### Results for films that contain nickel: surface energy, work function and density of states near the Fermi level

The table covers 16 films that contain nickel. Its columns give the surface energy, work function and density of states near the Fermi level. Every value comes from a calculation with PBEsol in GPAW.

\begin{tabular}{lrrrrr}
\hline
crystal & crystal structure & film & surface energy (J/m²) & work function (eV) & DOS within 0.2 eV of the Fermi level (states/eV per atom) \\
\hline
NiSbS(001) & P2\_13 & 11.7 Å & 0.63 & 4.698 & 0.43 \\
CoNiSbAs(11-20) & P3m1 & 7.4 Å & 1.20 & 4.777 & 0.78 \\
VNi3(100) & I4/mmm & 5.2 Å & 3.08 & 4.754 & 1.42 \\
In3NiPd(11-20) & P3m1 & 4.4 Å & 1.05 & 4.429 & 0.52 \\
Al4Ni3Pt(110) & P4/mmm & 4.1 Å & 1.72 & 4.898 & 0.67 \\
TiNiSi(100) & Pnma & 9.1 Å & 2.94 & 4.764 & 0.65 \\
Ni4W(110) & I4/m & 8.0 Å & 3.01 & 4.686 & 1.17 \\
CoNiRuGe6(110) & Imm2 & 9.8 Å & 1.03 & 4.756 & 0.61 \\
VNiPt(100) & Imm2 & 4.0 Å & 2.74 & 4.876 & 1.50 \\
Ni2AuSn(110) & Heusler & 8.6 Å & 1.24 & 4.864 & 0.63 \\
Fe2Ni5(100) & C2/m & 5.0 Å & 2.65 & 4.854 & 1.21 \\
NiAg2Sn(100) & Pmn2\_1 & 6.8 Å & 0.97 & 4.669 & 0.57 \\
Be3Ni(100) & I4/mmm & 9.4 Å & 2.54 & 4.753 & 0.30 \\
VNi2(010) & Immm & 8.8 Å & 3.26 & 4.636 & 1.27 \\
ZnNiSn2(10-10) & P-3m1 & 10.8 Å & 0.95 & 4.396 & 0.44 \\
NiRuMo(001) & C2/m & 18.0 Å & 3.26 & 4.891 & 1.08 \\
\hline
\end{tabular}

3 crystals in the table contain vanadium. Their mean surface energy is 3.03 J/m². The others average 1.78 J/m². The density of states near the Fermi level tends to follow the surface energy. It is mostly higher where the surface energy is higher. Be3Ni(100) is an exception. Its surface energy is higher than that of CoNiRuGe6(110), 2.54 J/m² against 1.03 J/m². Yet its density of states near the Fermi level is lower, 0.30 states/eV per atom against 0.61 states/eV per atom. NiRuMo(001) and VNiPt(100) form another exception. NiRuMo(001) has the higher surface energy, 3.26 J/m² against 2.74 J/m². Its density of states near the Fermi level is nonetheless lower, 1.08 states/eV per atom against 1.50 states/eV per atom.